For 16 crystals of space group P3m1 that contain lead, band gaps were computed at the WC level using FLEUR and are summarized in the table. All structures had been relaxed with PBE prior to these calculations. Mean atomic mass is determined by the formula and was not computed.

<table>
<tr><th>crystal</th><th>band gap (eV)</th><th>mean atomic mass (u)</th></tr>
<tr><td>Zn2Hg3PbS6</td><td>0.16</td><td>94.3</td></tr>
<tr><td>GePb2C</td><td>0.00</td><td>124.8</td></tr>
<tr><td>Pb2SbCl</td><td>0.41</td><td>142.9</td></tr>
<tr><td>Pb2SbBr</td><td>0.38</td><td>154.0</td></tr>
<tr><td>La2Au2GePb</td><td>0.00</td><td>158.6</td></tr>
<tr><td>CdPbSe2</td><td>0.93</td><td>119.4</td></tr>
<tr><td>ZnPbTeSe</td><td>0.67</td><td>119.8</td></tr>
<tr><td>Pb2SbI</td><td>0.36</td><td>165.8</td></tr>
<tr><td>SiPbC2</td><td>0.59</td><td>64.8</td></tr>
<tr><td>SiGe2Pb3</td><td>0.00</td><td>132.5</td></tr>
<tr><td>SiGe4Pb3</td><td>0.00</td><td>117.5</td></tr>
<tr><td>GeSn2Pb</td><td>0.00</td><td>129.3</td></tr>
<tr><td>Si2PbC3</td><td>0.40</td><td>49.9</td></tr>
<tr><td>CdPbTe2</td><td>0.80</td><td>143.7</td></tr>
<tr><td>Ge2Sn3Pb</td><td>0.00</td><td>118.1</td></tr>
<tr><td>Si5Ge6Pb</td><td>0.00</td><td>65.3</td></tr>
</table>

Mean atomic mass varies independently of band gap across the listed crystals, as far as the table shows. Averaged over the 7 crystals that contain germanium, the band gap is 0.00 eV. The other crystals average 0.52 eV. For Pb2SbCl 0.41 eV, Pb2SbBr 0.38 eV, Pb2SbI 0.36 eV, where a single element is replaced by its heavier homologue, the band gap falls at every step.

Such calculations give no indication of whether every crystal here can be made. Some are hypothetical.